**Calculated mean nearest-neighbour distance and density for crystals of two elements**

This table holds calculated mean nearest-neighbour distance and density for 11 crystals of two elements. The method was PET-OMAD-S, run in UPET. One column is different: the mean atomic mass is taken from the formula, not from the calculations.

| crystal | mean nearest-neighbour distance (Å) | density (g/cm³) | mean atomic mass (u) |
|---|---|---|---|
| Al2O3 (Cmc2_1) | 1.7323 | 2.541 | 20.39 |
| YB12 (Fm-3m) | 1.7946 | 3.499 | 16.82 |
| GaN (R3m) | 1.9474 | 6.107 | 41.87 |
| MgO (Pm-3n) | 1.9782 | 2.292 | 20.15 |
| Si5C (P2/m) | 2.0781 | 2.588 | 25.41 |
| SiS2 (Cc) | 2.1370 | 2.226 | 30.74 |
| Ta2C (R-3m) | 2.1628 | 15.040 | 124.64 |
| AlCu (P2_13) | 2.4695 | 5.668 | 45.26 |
| PdTe (zinc blende) | 2.5858 | 7.299 | 117.01 |
| Nb3Bi (Pm-3n) | 2.7335 | 10.817 | 121.92 |
| LaY (WC type) | 3.5740 | 5.769 | 113.91 |

The mean nearest-neighbour distance ranges from 1.7323 Å for Al2O3 to 3.5740 Å for LaY. On the whole, a crystal with a higher mean atomic mass also has a larger mean nearest-neighbour distance. This is a tendency, not a law. Ta2C and LaY break the pattern. With 124.64 u against 113.91 u, Ta2C has the higher mean atomic mass. Its mean nearest-neighbour distance of 2.1628 Å is smaller than the 3.5740 Å of LaY.